Calculations with r2SCAN in VASP give the substitution energy, density of states near the Fermi level and distance to the site's neighbours of 16 platinum-doped crystals, collected in the table below.

| crystal | crystal structure | defect | substitution energy (eV) | DOS within 0.4 eV of the Fermi level (states/eV per atom) | mean distance to neighbours (Å) |
|---|---|---|---|---|---|
| Pd | fcc | Pt-doped, cell of 27 atoms | -0.124 | 1.73 | 2.767 |
| NbN | WC type | Pt-doped, cell of 36 atoms | 4.918 | 0.13 | 2.411 |
| HfNi2Si2 | I4/mmm | Pt-doped, cell of 25 atoms | -0.047 | 0.51 | 2.361 |
| IrRu5 | R32 | Pt-doped, cell of 24 atoms | 0.306 | 0.82 | 2.700 |
| AlNi | CsCl type | Pt-doped, cell of 32 atoms | 0.693 | 0.43 | 2.578 |
| Al3Cu2 | P-3m1 | Pt-doped, cell of 30 atoms | -2.398 | 0.24 | 2.642 |
| Cr3Ir | Pm-3n | Pt-doped, cell of 32 atoms | 0.290 | 1.32 | 2.600 |
| LiBeCuIr | F-43m | Pt-doped, cell of 32 atoms | -0.959 | 0.28 | 2.410 |
| CoIrSi4 | P4/mmm | Pt-doped, cell of 24 atoms | 0.037 | 0.27 | 2.489 |
| Ag3Au | Cu3Au type | Pt-doped, cell of 32 atoms | 0.099 | 0.25 | 2.881 |
| CuRh2Se4 | spinel | Pt-doped, cell of 28 atoms | 0.141 | 0.42 | 2.513 |
| AlIr | CsCl type | Pt-doped, cell of 32 atoms | 0.622 | 0.39 | 2.611 |
| SrPd2Ge2 | I4/mmm | Pt-doped, cell of 25 atoms | -0.258 | 0.51 | 2.510 |
| HfCo2 | cubic Laves | Pt-doped, cell of 24 atoms | -0.975 | 0.79 | 2.531 |
| InCuTeS | R3m | Pt-doped, cell of 28 atoms | 0.636 | 0.28 | 2.524 |
| Al6CoNi | P-6m2 | Pt-doped, cell of 32 atoms | -0.938 | 0.30 | 2.655 |

As for distance to the site's neighbours and density of states near the Fermi level, the table gives no sign that one tracks the other. Looking at distance to the site's neighbours alone, Pt-doped Ag3Au leads with 2.881 Å, and Pt-doped HfNi2Si2 trails with 2.361 Å. Although Pt-doped Cr3Ir and Pt-doped AlIr share nearly the same distance to the site's neighbours (2.600 Å and 2.611 Å), they differ clearly in density of states near the Fermi level, with 1.32 states/eV per atom and 0.39 states/eV per atom. In these figures, the defects carry no charge, and atoms are exchanged with the pure elements.